This table lists the minimum direct gaps of 7 crystals that contain gallium, which I calculated with PBE in ABINIT. The geometries were relaxed with PBE+D3(BJ) in a separate step before I ran these calculations. The mean atomic mass follows from the chemical formula alone, so it is not a computed result.

```
crystal   structure  minimum direct gap (eV)  mean atomic mass (u)
GaS           P-6m2                     1.61                  50.9
GaSe          P-6m2                     0.79                  74.3
Ga2SeS          R3m                     1.14                  62.6
GaInSe2         R3m                     0.34                  85.6
Ga4TeSe3       P3m1                     0.43                  80.4
GaTe          P-6m2                     0.46                  98.7
GaSe         P6_3mc                     0.80                  74.3
```

On the whole, a larger minimum direct gap goes with a lower mean atomic mass in this table. Compare GaTe with GaInSe2. With 0.46 eV against 0.34 eV, GaTe has a larger minimum direct gap, yet its mean atomic mass of 98.7 u is higher than the 85.6 u of GaInSe2.

The minimum direct gap ranges from 0.34 eV for GaInSe2 up to 1.61 eV for GaS. Replacing one element by the next one down its group lowers the minimum direct gap each time: GaS 1.61 eV, GaSe (P-6m2) 0.79 eV, GaTe 0.46 eV.